### Minimum direct gap, density and volume per atom of crystals that contain lithium

Below are 10 crystals that contain lithium. For each, minimum direct gap, density and volume per atom were calculated with PBE+D3, using VASP 6.6.1.

<table>
<tr><th>crystal</th><th>minimum direct gap (eV)</th><th>density (g/cm³)</th><th>volume per atom (Å³)</th></tr>
<tr><td>LiSbS2 (R-3m)</td><td>0.97</td><td>4.0</td><td>20.03</td></tr>
<tr><td>Li3P (P6_3/mmc)</td><td>2.11</td><td>1.5</td><td>13.88</td></tr>
<tr><td>LiC (Immm)</td><td>3.48</td><td>1.4</td><td>11.36</td></tr>
<tr><td>LiF (rock salt)</td><td>9.32</td><td>2.7</td><td>7.96</td></tr>
<tr><td>LiAsSe2 (Cc)</td><td>0.71</td><td>4.7</td><td>21.39</td></tr>
<tr><td>Li2GePbS4 (I-4)</td><td>1.74</td><td>3.7</td><td>23.86</td></tr>
<tr><td>LiSbSe2 (R-3m)</td><td>0.60</td><td>5.2</td><td>22.77</td></tr>
<tr><td>LiInTe2 (I-42d)</td><td>1.50</td><td>4.8</td><td>32.43</td></tr>
<tr><td>LiGaTe2 (I-42d)</td><td>1.72</td><td>4.7</td><td>29.42</td></tr>
<tr><td>LiSbTe2 (R-3m)</td><td>0.73</td><td>5.7</td><td>27.87</td></tr>
</table>

- Where the minimum direct gap is larger, the density is mostly lower.
- LiInTe2 does not follow this. Its minimum direct gap is larger than that of LiAsSe2, 1.50 eV against 0.71 eV. Yet its density is higher: 4.8 g/cm³ against 4.7 g/cm³.
- Series with one element moving down a group: LiSbS2 0.97 eV, LiSbSe2 0.60 eV, LiSbTe2 0.73 eV. The minimum direct gap does not change in one direction throughout.
- The minimum direct gap is largest for LiF (9.32 eV) and smallest for LiSbSe2 (0.60 eV).